Using VASP at the r2SCAN level, I obtained the density of states near the Fermi level, mean nearest-neighbour distance, formation energy and density for 6 crystals of space group Pm, as tabulated below.

\begin{tabular}{lrrrr}
\hline
crystal & DOS within 0.2 eV of the Fermi level (states/eV per atom) & mean nearest-neighbour distance (Å) & formation energy (eV/atom) & density (g/cm³) \\
\hline
Co3PtSi2Sn2 & 0.5 & 2.33 & -0.1138 & 9.19 \\
Ti3PtSi4 & 0.6 & 2.46 & -0.5995 & 6.34 \\
TiPdPt2Si4 & 0.5 & 2.45 & -0.5850 & 8.96 \\
Si3Sn2Pb3 & 0.3 & 2.60 & 0.2933 & 6.37 \\
Ti2Co3PtSi2 & 0.7 & 2.37 & -0.3848 & 8.50 \\
Pt2Ir2Si3Ge & 0.1 & 2.41 & -0.6997 & 12.88 \\
\hline
\end{tabular}

In terms of mean nearest-neighbour distance, Si3Sn2Pb3 (2.60 Å) and Co3PtSi2Sn2 (2.33 Å) mark the two ends of the set. Crystals with a higher density tend to have a smaller mean nearest-neighbour distance. An exception is found for TiPdPt2Si4 and Ti2Co3PtSi2: the density of TiPdPt2Si4 is higher (8.96 g/cm³ against 8.50 g/cm³), yet its mean nearest-neighbour distance is larger (2.45 Å against 2.37 Å).

These calculations do not show whether all of these crystals can be made, and some of them exist only on paper.